### Computed volume per atom and minimum direct gap of selected crystals of two elements

Calculations with r2SCAN in VASP 6.6.1 provide the volume per atom and minimum direct gap of the 13 crystals of two elements compiled below.

| crystal | structure | volume per atom (Å³) | minimum direct gap (eV) |
|---|---|---|---|
| LaF3 | ReO3 type | 25.41 | 7.6 |
| CaF2 | Pmc2_1 | 14.18 | 7.4 |
| BiCl3 | P6_3/m | 26.39 | 3.6 |
| YbTe | rock salt | 31.31 | 2.8 |
| Ca3P2 | P-3m1 | 26.61 | 2.5 |
| SrS2 | I4/mmm | 26.72 | 2.1 |
| BCl3 | P6_3/m | 24.28 | 2.0 |
| Cs2O | Pnnm | 32.98 | 1.6 |
| BSb | wurtzite | 18.11 | 1.5 |
| CaSe | CsCl type | 24.08 | 1.2 |
| AcN | wurtzite | 24.93 | 1.0 |
| ZrSe2 | I4_1/amd | 26.98 | 0.6 |
| SiGe | Pm | 21.39 | 0.5 |

Within the present data, the volume per atom gives no clear indication of the minimum direct gap. Although the volume per atom of LaF3 (25.41 Å³) is close to that of AcN (24.93 Å³), the minimum direct gap is 7.6 eV for LaF3 and 1.0 eV for AcN.